This table lists 7 crystals of space group P3_221 with their band gap and lattice parameter a. All values were calculated with r2SCAN in VASP 6.6.1.

```json
[
  {"crystal": "CO2", "band gap (eV)": 6.9, "a (Å)": 4.026},
  {"crystal": "SiO2", "band gap (eV)": 6.6, "a (Å)": 4.925},
  {"crystal": "HfO2", "band gap (eV)": 5.0, "a (Å)": 6.127},
  {"crystal": "TiO2", "band gap (eV)": 3.9, "a (Å)": 5.720},
  {"crystal": "SiSe2", "band gap (eV)": 2.0, "a (Å)": 6.069},
  {"crystal": "HgSe", "band gap (eV)": 1.3, "a (Å)": 4.414},
  {"crystal": "HgTe", "band gap (eV)": 0.9, "a (Å)": 4.675}
]
```

The largest lattice parameter a in the table belongs to HfO2, at 6.127 Å, and the smallest to CO2, at 4.026 Å. Between lattice parameter a and band gap there is no evident trend across the listed crystals. A close match in lattice parameter a does not mean a close match in band gap. HfO2 has 6.127 Å and SiSe2 6.069 Å, yet the band gap is 5.0 eV for the one and 2.0 eV for the other.